# Computed densities of states near the Fermi level for crystals of four elements

The densities of states near the Fermi level shown here for 12 crystals of four elements come from r2SCAN+D4 calculations run in VASP. The structures used here come from an earlier relaxation with PBEsol. Unlike the other columns, the mean atomic mass is simply worked out from each formula.

```
crystal             mean atomic mass (u)  DOS within 0.2 eV of the Fermi level (states/eV per atom)
NaAgH2O2 (Pm)                      27.48                                                       0.02
InCuH2O2 (C2)                      35.40                                                       0.03
CaLi4MgSi2 (R3m)                   18.54                                                       0.08
GaInSbP (P3m1)                     84.32                                                       0.13
BaSrCuO3 (Imm2)                    56.08                                                       0.11
Cs2LiGaI6 (P4/mmm)                110.39                                                       0.20
Bi2I2NCl (P-4m2)                  120.20                                                       0.18
AlInSbAs (R3m)                     84.62                                                       0.41
GaIn2SbAs2 (P3m1)                  95.16                                                       0.05
AlGaAsN (P3m1)                     46.41                                                       0.09
NaAuH2O2 (Pm)                      42.33                                                       0.10
Ga2InSbN2 (Imm2)                   67.34                                                       0.17
```

At 0.41 states/eV per atom, the density of states near the Fermi level of AlInSbAs is the highest density of states near the Fermi level here. The lowest density of states near the Fermi level is that of NaAgH2O2, at 0.02 states/eV per atom. The mean atomic mass and the density of states near the Fermi level mostly move together, so a higher mean atomic mass usually means a higher density of states near the Fermi level. GaIn2SbAs2 and BaSrCuO3 go against the trend. With 95.16 u against 56.08 u, GaIn2SbAs2 has the higher mean atomic mass, yet its density of states near the Fermi level of 0.05 states/eV per atom is lower than the 0.11 states/eV per atom of BaSrCuO3. A further case is InCuH2O2 compared with CaLi4MgSi2. With 35.40 u against 18.54 u, the mean atomic mass of InCuH2O2 is higher, yet its density of states near the Fermi level is lower: 0.03 states/eV per atom for InCuH2O2 and 0.08 states/eV per atom for CaLi4MgSi2. Compare GaInSbP and AlInSbAs: almost the same mean atomic mass, at 84.32 u and 84.62 u, but a density of states near the Fermi level of 0.13 states/eV per atom against 0.41 states/eV per atom. The mean density of states near the Fermi level is 0.05 states/eV per atom across the 3 crystals that contain hydrogen, compared with 0.16 states/eV per atom across the others.